## Density, formation energy and volume per atom for a set of crystals that contain copper

For 9 crystals that contain copper, the density, formation energy and volume per atom were calculated with rVV10 using VASP. The results are given below. The mean atomic mass is derived from the formula of each crystal and is not a calculated quantity.

```
crystal     structure  density (g/cm³)  formation energy (eV/atom)  mean atomic mass (u)  volume per atom (Å³)
InCuSe           Pma2            5.753                     -0.0756                 85.78                 24.76
TlCuSe2         I-42d            6.496                     -0.1904                106.47                 27.22
InCuS            Pma2            4.744                     -0.1949                 70.14                 24.55
Ta2Al3Cu         R-3m            9.188                     -0.3663                 84.40                 15.25
CrCoCuS4         P222            3.574                     -0.5136                 43.25                 20.09
InCuO            Pma2            5.860                     -0.6022                 64.79                 18.36
CuAgTcCl6          R3            4.029                     -0.7152                 53.46                 22.08
CuSnO2             Cm            5.773                     -0.9582                 53.56                 15.41
MgCd3Cu2O6       P4mm            5.732                     -0.9858                 48.72                 14.11
```

The volume per atom and the formation energy generally rise together across the table. CuAgTcCl6 and Ta2Al3Cu run against this tendency: CuAgTcCl6 has the larger volume per atom (22.08 Å³ against 15.25 Å³), yet its formation energy is lower (-0.7152 eV/atom against -0.3663 eV/atom). The 3 crystals that contain oxygen have a mean volume per atom of 15.96 Å³, the others one of 22.32 Å³. It is not clear from such calculations that all of these crystals can be made, and some of them are purely hypothetical.